This table holds calculated formation energy and mean nearest-neighbour distance for 7 crystals of space group P4/mmm that contain chlorine. The calculations were done in UPET at the PET-OMat-S level.

| crystal | formation energy (eV/atom) | mean nearest-neighbour distance (Å) |
|---|---|---|
| Cs3K2Cl5 | −2.0399 | 3.4917 |
| CsRbPb2Cl6 | −1.6686 | 3.0895 |
| BaSrPCl | −1.6531 | 3.1732 |
| NaCuCl2 | −1.1091 | 2.6672 |
| KCuCl2 | −1.0134 | 2.8772 |
| Li4BN2Cl | −0.9277 | 1.8836 |
| LiCuCl2 | −0.8639 | 2.7973 |

The largest mean nearest-neighbour distance in the table belongs to Cs3K2Cl5, at 3.4917 Å. The smallest belongs to Li4BN2Cl, at 1.8836 Å. As a rule, the formation energy is lower where the mean nearest-neighbour distance is larger, though the rule is not strict. One exception is BaSrPCl. Its mean nearest-neighbour distance is larger than that of CsRbPb2Cl6 (3.1732 Å against 3.0895 Å), and still its formation energy, at −1.6531 eV/atom, is higher than that of CsRbPb2Cl6, at −1.6686 eV/atom. Along LiCuCl2 2.7973 Å, NaCuCl2 2.6672 Å, KCuCl2 2.8772 Å, where only one element moves down its group, the mean nearest-neighbour distance follows no steady direction.